Minimum direct gaps of crystals that contain scandium

With AM05 in SIESTA 5.4.2, the minimum direct gaps were calculated for 12 crystals that contain scandium. The table collects the results. For the crystal structures, a prior relaxation with r2SCAN was used. Of the listed quantities, only the mean atomic mass is not a calculated result, since the formula fixes it.

| crystal | structure | mean atomic mass (u) | minimum direct gap (eV) |
|---|---|---|---|
| Ba2ScNbO6 | P4/mmm | 50.9 | 0.68 |
| LaScO3 | P3m1 | 46.4 | 3.74 |
| LuScAl2O6 | P2_1/c | 37.0 | 2.99 |
| Mg2ScNbO6 | P4/mmm | 28.2 | 1.79 |
| Lu2YSc3O9 | P3m1 | 47.8 | 3.78 |
| Sc2Si2O7 | C2/m | 23.5 | 4.51 |
| ScInN2 | P4/nmm | 46.9 | 0.53 |
| LaScB2S6 | R-3 | 39.8 | 1.95 |
| KScHf2O6 | Amm2 | 53.7 | 3.61 |
| ScAlO3 | Imma | 24.0 | 3.47 |
| La2ScAlO6 | P4/mmm | 44.6 | 2.87 |
| Ca2ScNbO6 | P4/mmm | 31.4 | 1.38 |

At the top end of the minimum direct gap range stands Sc2Si2O7 with 4.51 eV. The bottom end is ScInN2 with 0.53 eV. Knowing the mean atomic mass of a crystal here says little about its minimum direct gap. Of the entries, 3 contain niobium. Their mean minimum direct gap is 1.28 eV, while the remaining crystals average 3.05 eV.